For 8 crystals of space group I4/mmm, we calculated the mean nearest-neighbour distance and Fermi velocity with PBE, using CP2K 2026.2, and the results are collected in the table below.

\begin{tabular}{lrr}
\hline
crystal & mean nearest-neighbour distance (Å) & mean Fermi velocity (×10⁵ m/s) \\
\hline
TiH2 & 1.9119 & 2.3 \\
Cu2Ir & 2.6051 & 3.7 \\
NiCu2 & 2.5194 & 4.3 \\
ZrH2 & 2.0780 & 4.4 \\
ZrSi2 & 2.6674 & 4.6 \\
ScCu2 & 2.6997 & 5.0 \\
Ta2W & 2.7917 & 5.3 \\
AgW2 & 2.6875 & 5.6 \\
\hline
\end{tabular}

There is a broad tendency for the mean nearest-neighbour distance to be larger in crystals whose Fermi velocity is higher. The trend does not hold for ZrH2 and Cu2Ir. Although the Fermi velocity of ZrH2, 4.4 ×10⁵ m/s, is higher than that of Cu2Ir, 3.7 ×10⁵ m/s, its mean nearest-neighbour distance is smaller, at 2.0780 Å against 2.6051 Å. The largest mean nearest-neighbour distance in the table belongs to Ta2W (2.7917 Å), and the smallest belongs to TiH2 (1.9119 Å).